**A data brief on crystals of space group P4mm: densities of states near the Fermi level**

For 10 crystals of space group P4mm, the densities of states near the Fermi level were calculated with WC, using FLEUR, and are listed in the table. The crystal structures had been relaxed with r2SCAN before these calculations. Mean atomic masses are derived from the formulas and are not outputs of the calculations.

```
crystal	DOS within 0.2 eV of the Fermi level (states/eV per atom)	mean atomic mass (u)
TiAlNiRu	0.4	58.7
NaSr2SiBr	0.2	61.2
NbAlNiRu	0.9	69.9
TiNi3Ru3Mo	0.8	77.9
TiTaV2Ge2	0.5	79.3
ZrTaV2Ge2	0.4	86.6
Ti2Ta2Cu5Ag	0.7	88.3
Cu2Ag2TeSe	0.1	91.6
HfTaV2Ge2	0.4	101.1
TiTaAlW	0.6	109.9
```

Among these crystals, NbAlNiRu has the highest density of states near the Fermi level (0.9 states/eV per atom) and Cu2Ag2TeSe the lowest (0.1 states/eV per atom). There is no clear connection between the mean atomic mass and the density of states near the Fermi level of these crystals. The mean density of states near the Fermi level is 0.7 states/eV per atom among the 3 crystals that contain ruthenium and 0.4 states/eV per atom among those that do not.